# Density, density of states near the Fermi level and volume per atom of crystals of two elements

Below are density, density of states near the Fermi level and volume per atom for 15 crystals of two elements. The values were computed with GFN1-xTB, using tblite. The mean atomic mass is not a calculated result. It follows from the formula.

| crystal | structure | density (g/cm³) | DOS within 0.2 eV of the Fermi level (states/eV per atom) | mean atomic mass (u) | volume per atom (Å³) |
|---|---|---|---|---|---|
| BN | WC type | 3.39 | 0.33 | 12.4 | 6.09 |
| LiC6 | P6/mmm | 2.20 | 0.19 | 11.3 | 8.52 |
| NiC6 | P6/mmm | 3.59 | 0.11 | 18.7 | 8.63 |
| Si2C3 | R3m | 2.94 | 0.17 | 18.4 | 10.41 |
| SiC | Cm | 2.97 | 0.20 | 20.0 | 11.22 |
| AgC6 | P6/mmm | 3.21 | 0.37 | 25.7 | 13.32 |
| GeC | Imm2 | 4.83 | 0.24 | 42.3 | 14.56 |
| TiS | WC type | 4.22 | 2.06 | 40.0 | 15.72 |
| Si2C | P-3m1 | 2.36 | 0.59 | 22.7 | 15.96 |
| WS2 | CdI2 type | 8.44 | 0.37 | 82.7 | 16.27 |
| Nb5S4 | I4/m | 6.26 | 1.14 | 65.9 | 17.46 |
| Ge4C | Imma | 5.16 | 0.27 | 60.5 | 19.46 |
| Ge7C | Amm2 | 4.83 | 0.13 | 65.1 | 22.37 |
| Ge7Sn | Cm | 5.17 | 0.02 | 78.4 | 25.18 |
| Nb2Se5 | I4/mmm | 3.69 | 0.93 | 83.0 | 37.34 |

The volume per atom of Nb2Se5, 37.34 Å³, is the largest in the table. That of BN, 6.09 Å³, is the smallest. Volume per atom and mean atomic mass tend to rise together: where volume per atom is larger, mean atomic mass is mostly higher. One exception: Ge7C, with volume per atom 22.37 Å³, has a mean atomic mass of 65.1 u, while WS2, with volume per atom 16.27 Å³, has 82.7 u. So Ge7C has the larger volume per atom but its mean atomic mass is lower.